**Change in volume per atom and distance to the site's neighbours for point defects in crystals that contain gallium**

For 16 point defects in crystals that contain gallium, the table reports change in volume per atom and distance to the site's neighbours. All entries come from PET-OMat-S calculations run in UPET.

```
crystal      crystal structure                                                             defect  change in volume (%)  mean distance to neighbours (Å)
Mg14ZnGa                  Amm2                                         Cu-doped, cell of 32 atoms                 -2.35                             3.03
GaSb                     I-4m2  Te-doped, +3% biaxial strain in the (001) plane, cell of 32 atoms                  0.57                             2.81
GaAgSe2                  I-42d                                                             25% Sb                  4.72                             2.69
Ga2InAs3                    Cm                  25% Sn, +0.8% biaxial strain in the (10-10) plane                  4.07                             2.68
Al2Ga2InAs5               Imm2                                         Sn-doped, cell of 30 atoms                  1.89                             2.66
GaInAs2                  P-4m2                                         Cd-doped, cell of 32 atoms                  1.02                             2.66
Ga6SbAs5                  P3m1                                         In-doped, cell of 36 atoms                  1.25                             2.65
Ga3SbAs2                  Imm2                                                              25% S                  0.76                             2.53
AlGaInAs3                 P3m1                                                             25% Si                 -0.04                             2.46
GaCuTe2                    R3m                                                            7.14% P                 -3.03                             2.38
ScGaCu2O4                P-3m1                                         Cd-doped, cell of 32 atoms                  1.64                             2.26
AlGa2N3                   P3m1                                          P-doped, cell of 36 atoms                  3.98                             2.25
GaInSbN                   P3m1                                                             25% Sn                  4.24                             2.16
GaBO3                     R-3c                                         Zn-doped, cell of 40 atoms                  1.63                             2.13
Ga2AsN                    P3m1                                          O-doped, cell of 32 atoms                 -5.12                             2.08
AlGa5N6                   P31m                                                            5.56% C                  0.85                             1.94
```

Among all entries, GaAgSe2 with 25% Sb shows the largest change in volume per atom (4.72 %) and O-doped Ga2AsN the smallest (-5.12 %). No clear relation between distance to the site's neighbours and change in volume per atom appears in this table.